# Calculated band gaps of crystals that contain nitrogen

The table below lists the band gaps of 8 crystals that contain nitrogen, which I calculated with PBE+D3(BJ) in ABINIT. Before these calculations, the structures had been relaxed with another method, namely PBE. I have included the mean atomic mass, but it was not calculated in the same sense as the other columns. It comes from the formula alone.

```
crystal,band gap (eV),mean atomic mass (u)
GaInN2 (P3m1),0.3,53.14
Si3N4 (I-43d),4.1,20.04
Si3N4 (P6_3/m),4.3,20.04
Si2N2O (Cmc2_1),4.9,20.04
Al2GaIn3N6 (P31m),0.7,46.02
AlN (wurtzite),4.0,20.49
Al2Ga3InN6 (Cm),1.8,38.50
Ga5InN6 (Cm),1.1,45.62
```

If I compare two crystals from the table, the one with the larger band gap more often than not has the lower mean atomic mass. At one end of the range in band gap stands Si2N2O with 4.9 eV, at the other GaInN2 with 0.3 eV. If I average the band gap over the 4 crystals that contain indium, I get 1.0 eV. For the rest the mean is 4.3 eV.